**Results for point defects in crystals that contain oxygen: change in volume per atom and maximum gap near the Fermi level**

Using the unnamed code with PBEsol, I calculated the change in volume per atom and maximum gap near the Fermi level of 18 point defects in crystals that contain oxygen, and these are the values.

| crystal | crystal structure | defect | change in volume (%) | max. gap near the Fermi level (eV) |
|---|---|---|---|---|
| BaWO4 | I4_1/a | Cs-doped, cell of 24 atoms | 4.05 | 4.574 |
| ZrHf3O8 | P-4m2 | 16.7% Si | -2.50 | 4.282 |
| SiGeO4 | C2 | Cl-doped, cell of 36 atoms | 4.29 | 3.911 |
| ZrO2 | P2_1/c | Cd-doped, cell of 24 atoms | 1.96 | 3.552 |
| Li5TaO5 | C2/m | Nb-doped, cell of 66 atoms | -0.06 | 3.546 |
| BaY2O4 | spinel | Ca-doped, cell of 56 atoms | -1.27 | 3.396 |
| TiZnO3 | R3c | Cd-doped, cell of 40 atoms | 1.47 | 2.866 |
| LaAlO3 | R-3c | Br-doped, cell of 40 atoms | 4.68 | 2.656 |
| Mg5ZnO6 | Amm2 | 5% Li | -0.61 | 2.416 |
| ScGa2InO6 | R3 | Ge-doped, cell of 40 atoms | -0.12 | 2.393 |
| GaBiTeO6 | P312 | Zn-doped, cell of 54 atoms | -0.27 | 2.167 |
| BaTiO3 | Amm2 | 12.5% Lu | -1.96 | 2.151 |
| Ti3Pb2O8 | C2/m | Sb-doped, cell of 26 atoms | 0.31 | 1.636 |
| BiVO4 | I4_1/a | 3.12% S | 2.73 | 1.635 |
| WMoO6 | P2_1 | Ta-doped, cell of 32 atoms | 1.83 | 1.380 |
| ZnO | wurtzite | 12.5% Al | -0.15 | 0.770 |
| TaInO4 | P2/c | 12.5% P | 12.45 | 0.521 |
| Cu2O | P4_2/nnm | Mg-doped, −1.5% biaxial strain in the (001) plane, cell of 24 atoms | 2.06 | 0.451 |

In this table I see no clear relation between the change in volume per atom and the maximum gap near the Fermi level.